**Table of effective electron mass and minimum direct gap for crystals that contain zinc**

For 13 crystals that contain zinc, the effective electron mass and minimum direct gap were calculated with WC using GPAW, and the results are collected below. Before the property calculations, each structure was relaxed with PBE. The listed mean atomic mass derives from composition alone, not from the calculations.

```
crystal      structure  mean atomic mass (u)  electron mass (mₑ)  minimum direct gap (eV)
Zn4Te3Se          P3m1                    90               0.074                      0.5
ZnCdTe2            R3m                   108               0.052                      0.5
ZnCd4HgS6           Cm                    76               0.085                      0.7
ZnPbCl6            R-3                    61               0.547                      0.8
ZnPbSeS           P3m1                    96               0.740                      0.9
MgZnCdO3          P3m1                    42               0.188                      0.9
ZnSe          wurtzite                    72               0.083                      1.0
CdZnS2            P3m1                    60               0.130                      1.1
ZnGeCl6            R-3                    44               0.520                      1.3
ZnSnCl6            R-3                    50               0.514                      1.7
Mg3Zn2Be3S8       C2/m                    30               0.630                      1.8
CaZn3S4           Amm2                    46               0.195                      1.8
ZnSiCl6            R-3                    38               0.519                      2.2
```

Moving one element down its group does not change the minimum direct gap in a consistent direction (ZnSiCl6 2.2 eV, ZnGeCl6 1.3 eV, ZnSnCl6 1.7 eV, ZnPbCl6 0.8 eV). A larger minimum direct gap mostly goes with a lower mean atomic mass, though not in every case.

ZnSnCl6 runs against this trend: its minimum direct gap is larger than that of MgZnCdO3 (1.7 eV against 0.9 eV), yet its mean atomic mass is higher (50 u against 42 u). The comparison of ZnPbSeS with ZnCd4HgS6 also runs against the tendency. ZnPbSeS has a larger minimum direct gap, 0.9 eV compared with 0.7 eV, while its mean atomic mass, 96 u, is higher than that of ZnCd4HgS6, 76 u.

These results do not establish that every crystal listed can be made. Some exist only as computed structures.